**Table of band gap, volume per atom and density for crystals of space group P1**

The values below were calculated, not measured. They cover band gap, volume per atom and density for 11 crystals of space group P1 and were obtained with PBE in CP2K.

| crystal | band gap (eV) | volume per atom (Å³) | density (g/cm³) |
|---|---|---|---|
| NiRuSiGe | 0.000 | 13.167 | 8.2 |
| Zn4Si2GeSnN8 | 1.937 | 11.698 | 5.5 |
| AlGa2In3Sb6 | 0.000 | 33.401 | 5.1 |
| TaNbSb2O10 | 1.702 | 12.412 | 6.5 |
| CsSrCl3 | 4.984 | 37.911 | 2.9 |
| Ge2SnS2O4 | 1.452 | 18.706 | 3.9 |
| Si5Ge3 | 0.000 | 19.745 | 3.8 |
| YScSiGeO7 | 4.510 | 12.948 | 4.0 |
| SiO2 | 6.244 | 17.397 | 1.9 |
| HfW3Se8 | 0.000 | 20.549 | 9.2 |
| SiGeSn2O8 | 2.557 | 19.748 | 3.3 |

On the whole, a higher density went with a smaller band gap in this table. The comparison of Zn4Si2GeSnN8 with Si5Ge3 ran the other way. With 5.5 g/cm³ against 3.8 g/cm³, Zn4Si2GeSnN8 had the higher density, yet its band gap of 1.937 eV was larger than the 0.000 eV of Si5Ge3. A further case was recorded for TaNbSb2O10 and AlGa2In3Sb6. Of the two, TaNbSb2O10 had the higher density, at 6.5 g/cm³ against 5.1 g/cm³. Its band gap, however, was larger: 1.702 eV for TaNbSb2O10 against 0.000 eV for AlGa2In3Sb6. In density, the table spanned 1.9 g/cm³ (SiO2) to 9.2 g/cm³ (HfW3Se8).